In this example, 10 crystals of space group Pmn2_1 are compared. Their minimum direct gaps were calculated with GLLB-SC, using GPAW. The crystal structures used here had been relaxed beforehand with a different method, PBEsol. Unlike the other values, the mean atomic mass is not a calculated result. It is taken from the formula.

| crystal | mean atomic mass (u) | minimum direct gap (eV) |
|---|---|---|
| AlHO2 | 15.00 | 9.6 |
| GaHO2 | 25.68 | 5.8 |
| GaAlN2 | 31.18 | 4.7 |
| SnSiO4 | 35.13 | 4.3 |
| InHO2 | 36.96 | 4.1 |
| LiCuBr2 | 57.57 | 3.7 |
| InBAsP | 57.88 | 0.6 |
| Sr2Ca2SiGe | 59.35 | 1.2 |
| AlCd2AgS4 | 60.99 | 3.0 |
| Ga2SeS | 62.62 | 2.7 |

For AlHO2, the minimum direct gap is largest in the table, at 9.6 eV. For InBAsP, it is smallest, at 0.6 eV. As a rule, crystals with a larger minimum direct gap are seen to have a lower mean atomic mass, although there are exceptions. Not all crystals follow the trend, as AlCd2AgS4 and InBAsP show. The minimum direct gap is larger for AlCd2AgS4 (3.0 eV versus 0.6 eV), but the mean atomic mass of AlCd2AgS4, 60.99 u, is higher than that of InBAsP, 57.88 u. The series AlHO2 9.6 eV, GaHO2 5.8 eV, InHO2 4.1 eV shows what happens when one element is moved down its group of the periodic table: the minimum direct gap decreases at every step.